## Computed formation energy and density of crystals that contain tantalum

Scope: 20 crystals that contain tantalum. Quantities: formation energy and density. All were calculated with PBE+D3(BJ) in GPAW 26.7.0.

| crystal | structure | formation energy (eV/atom) | density (g/cm³) |
|---|---|---|---|
| Ta2NbMoSe8 | P3m1 | -0.781 | 7.8 |
| TaMoTe2S2 | P-6m2 | -0.732 | 7.9 |
| Hf3TaSe5S3 | Pm | -1.318 | 7.5 |
| TaNb3Te8 | P3m1 | -0.425 | 8.2 |
| LiTa2S4 | P-3m1 | -1.361 | 7.1 |
| Ta2ReWS8 | Pmm2 | -1.047 | 7.7 |
| TaSbBr | P3m1 | -0.253 | 9.3 |
| TaTe2 | Pa-3 | 0.060 | 9.3 |
| TiTaSe4 | P-3m1 | -0.900 | 7.1 |
| TaVSe4 | P-6m2 | -0.742 | 7.6 |
| TaMoAs2I2 | Cm | -0.180 | 8.4 |
| TaW3SeS7 | P3m1 | -0.948 | 8.0 |
| YTaBr8 | P2 | -1.506 | 4.6 |
| TaMo2SbO11 | R3m | -2.001 | 4.8 |
| Ta2Se3S | Cm | -0.908 | 8.5 |
| TaBi2SbI2 | P-6m2 | 0.114 | 9.5 |
| TaWSn2S8 | P3m1 | -0.593 | 6.0 |
| TaW2MoS8 | P-6m2 | -1.021 | 7.0 |
| Ta2WS6 | Cm | -1.104 | 7.5 |
| TaIrS4 | P2/m | -0.784 | 7.6 |

- The density ranges from 4.6 g/cm³ for YTaBr8 to 9.5 g/cm³ for TaBi2SbI2.
- Sorting by density roughly sorts by formation energy too. A higher density mostly means a higher formation energy.
- Ta2ReWS8 and TaWSn2S8 do not fit. With 7.7 g/cm³ against 6.0 g/cm³, Ta2ReWS8 has the higher density. Its formation energy, -1.047 eV/atom, is nonetheless lower than that of TaWSn2S8, -0.593 eV/atom.

Some of these crystals exist only on paper. Calculations like these do not show which ones can be made.